This table lists the basal-plane Drude plasma energy and mean nearest-neighbour distance of 16 crystals that contain zinc, as calculated with PBEsol in the unnamed code. Mean atomic masses in the table follow from the formulas and are not results of the calculations.

```
crystal  structure  basal-plane Drude plasma energy (eV)  mean atomic mass (u)  mean nearest-neighbour distance (Å)
LiZnSb      P4/nmm                                 1.885                 64.69                                2.768
NaZnSb      P4/nmm                                 2.125                 70.04                                2.903
SrZnSi    P6_3/mmc                                 2.503                 60.36                                2.734
Ti2Zn     P6_3/mmc                                 2.955                 53.70                                2.619
Y3Zn2Ag     P4/mmm                                 3.362                 84.22                                3.053
Y3Zn2Cu     P4/mmm                                 3.572                 76.84                                3.005
LaZn5       P6/mmm                                 3.819                 77.63                                2.688
YZnSn     P6_3/mmc                                 3.831                 91.00                                2.815
Y3Zn2Pd     P4/mmm                                 3.992                 83.98                                3.013
LiZnGe      P6_3mc                                 5.132                 48.32                                2.575
BaZn2Ni        R3m                                 5.253                 81.70                                2.613
ZnNi        P4/mmm                                 5.497                 62.04                                2.481
Li3Zn2        R-3m                                 7.200                 30.32                                2.616
Zn2CuPd     P4/mmm                                 7.825                 75.18                                2.549
Zn2CdCu     P4/mmm                                 8.526                 76.68                                2.604
ZnCu     NiAs type                                 8.939                 64.46                                2.565
```

Where the mean nearest-neighbour distance is larger, the basal-plane Drude plasma energy tends to be lower. Against the tendency, Y3Zn2Pd has a larger mean nearest-neighbour distance than SrZnSi (3.013 Å against 2.734 Å) and still a basal-plane Drude plasma energy that is higher, 3.992 eV against 2.503 eV. Of the crystals in the table, 4 contain copper. Their mean basal-plane Drude plasma energy is 7.216 eV, while the remaining ones average 3.963 eV. Close in mean nearest-neighbour distance (2.619 Å and 2.616 Å), Ti2Zn and Li3Zn2 are clearly apart in basal-plane Drude plasma energy (2.955 eV and 7.200 eV).